Calculated volume per atom and density for crystals of space group Cmce

The values in this table are volume per atom and density for 14 crystals of space group Cmce, calculated in VASP 6.6.1 at the r2SCAN level. The mean atomic mass in the table is not a calculated result. It follows directly from the formula.

```
crystal  volume per atom (Å³)  density (g/cm³)  mean atomic mass (u)
Ga                       19.1              6.1                    70
Pb                       36.4              9.5                   207
Zn                       14.7              7.4                    65
H                        13.9              0.1                     1
Bi                       31.4             11.1                   209
Se                       30.6              4.3                    79
Tl                       33.7             10.1                   204
Sr                       57.1              2.5                    88
Cl                       27.8              2.1                    35
Sn                       29.9              6.6                   119
Mg                       23.8              1.7                    24
K                        80.3              0.8                    39
B                         6.4              2.8                    11
Cr                       11.8              7.3                    52
```

Looking at the density, the range runs from 0.1 g/cm³ for H up to 11.1 g/cm³ for Bi. Crystals with a higher density tend to have a higher mean atomic mass as well, though this is a tendency rather than a strict rule. The trend does not hold everywhere. Cr has a higher density than Sr (7.3 g/cm³ vs. 2.5 g/cm³), and still its mean atomic mass (52 u) is lower than that of Sr (88 u). Comparing the two, Sr has the heavier atoms but the lower density. That is because its volume per atom of 57.1 Å³ is larger than the 11.8 Å³ of Cr, and density is the mean atomic mass divided by this volume.